Below are 7 elemental crystals with their elastic constant C13 and bulk modulus. The values come from calculations with PBEsol, run in Quantum ESPRESSO 7.5.

| crystal | structure | C13 (GPa) | bulk modulus (GPa) |
|---|---|---|---|
| Re | hcp | 235 | 394 |
| Se | P3_221 | 29 | 29 |
| In | I4/mmm | 44 | 45 |
| Zr | hcp | 73 | 99 |
| S | P3_221 | 8 | 12 |
| S | P3_121 | 8 | 12 |
| Zr | P6/mmm | 51 | 102 |

Where the elastic constant C13 is higher, the bulk modulus is mostly higher as well. This does not hold for Zr (hcp) and Zr (P6/mmm). Zr (hcp) has the higher elastic constant C13 of the two, 73 GPa against 51 GPa. Its bulk modulus of 99 GPa is lower than the 102 GPa of Zr (P6/mmm).